For 10 point defects in crystals that contain antimony, the defect formation energy and maximum shift of a host atom were calculated with PET-OMat-S+D3(BJ) using UPET. The results are given in the table.

```
crystal      crystal structure                                                       defect  defect formation energy (eV)  max. shift of a host atom (Å)
Sb2Te2Se                    P1            Sb-on-Te antisite (site 4 of 4), cell of 30 atoms                          0.42                           0.14
AlGa3In3Sb7                R3m                             H interstitial, cell of 43 atoms                          0.95                           0.51
BiSb3Te5S                   Cm                   Te vacancy (site 3 of 5), cell of 29 atoms                          1.32                           0.17
SbSI                      Pnma                                  S vacancy, cell of 23 atoms                          1.66                           0.46
Ga3SbAs2                  P3m1                            Ga interstitial, cell of 25 atoms                          1.70                           0.14
Al2GaSb2As                Imm2                          Ga-on-Sb antisite, cell of 30 atoms                          1.70                           0.23
ZrCdSb2                   P3m1                                 Zr vacancy, cell of 35 atoms                          1.70                           0.22
BiSbTe3                      –  Te vacancy (next to 3 Bi and 3 Sb), sheet, cell of 34 atoms                          2.01                           0.37
Al4SbP3                   Amm2   Sb-on-Al antisite (next to 2 P and 2 Sb), cell of 32 atoms                          2.14                           0.44
ScSbTe2Se                  R3m                                 Se vacancy, cell of 34 atoms                          3.43                           0.33
```

For the 3 crystals that contain aluminium, the mean maximum shift of a host atom is 0.39 Å. For the remaining crystals it is 0.26 Å. In this set of crystals, the defect formation energy does not follow the maximum shift of a host atom in any clear way. The pure elements serve as the reference for exchanged atoms, and all defects are neutral.